For each of 11 crystals that contain nitrogen, the workflow calculated the elastic constant C33 and formation energy with PBEsol, using the unnamed plane-wave code. The results are collected in the following table.

```json
[
  {"crystal": "SnN3", "structure": "R-3m", "C33 (GPa)": 190.9, "formation energy (eV/atom)": 0.7163},
  {"crystal": "HgCN2", "structure": "R-3m", "C33 (GPa)": 208.6, "formation energy (eV/atom)": 0.4844},
  {"crystal": "AlIn4N5", "structure": "R3m", "C33 (GPa)": 281.9, "formation energy (eV/atom)": -0.2100},
  {"crystal": "MgSnN2", "structure": "P3m1", "C33 (GPa)": 198.0, "formation energy (eV/atom)": -0.3176},
  {"crystal": "InAlN2", "structure": "P4/mmm", "C33 (GPa)": 338.5, "formation energy (eV/atom)": -0.3184},
  {"crystal": "VWN", "structure": "P4/nmm", "C33 (GPa)": 529.2, "formation energy (eV/atom)": -0.4719},
  {"crystal": "LaAl2N3", "structure": "P-3m1", "C33 (GPa)": 459.9, "formation energy (eV/atom)": -0.9679},
  {"crystal": "YAlN2", "structure": "P-6m2", "C33 (GPa)": 298.1, "formation energy (eV/atom)": -1.1402},
  {"crystal": "Zr2NbC2N", "structure": "P-3m1", "C33 (GPa)": 483.0, "formation energy (eV/atom)": -1.2095},
  {"crystal": "YSc2InN4", "structure": "I-4m2", "C33 (GPa)": 344.1, "formation energy (eV/atom)": -1.3891},
  {"crystal": "Hf4CN2", "structure": "I4/mmm", "C33 (GPa)": 394.6, "formation energy (eV/atom)": -1.3908}
]
```

Among all entries, VWN shows the highest elastic constant C33 and SnN3 the lowest elastic constant C33, with values of 529.2 GPa and 190.9 GPa respectively. In general, a higher elastic constant C33 goes along with a lower formation energy in these crystals, with some exceptions. The tendency does not hold for VWN and YSc2InN4. Here the crystal with the higher elastic constant C33 is VWN (529.2 GPa against 344.1 GPa), but the formation energy of VWN (−0.4719 eV/atom) is higher than that of YSc2InN4 (−1.3891 eV/atom). The crystals InAlN2 and YSc2InN4 have nearly the same elastic constant C33 (338.5 GPa and 344.1 GPa) but clearly different values of formation energy, −0.3184 eV/atom and −1.3891 eV/atom respectively.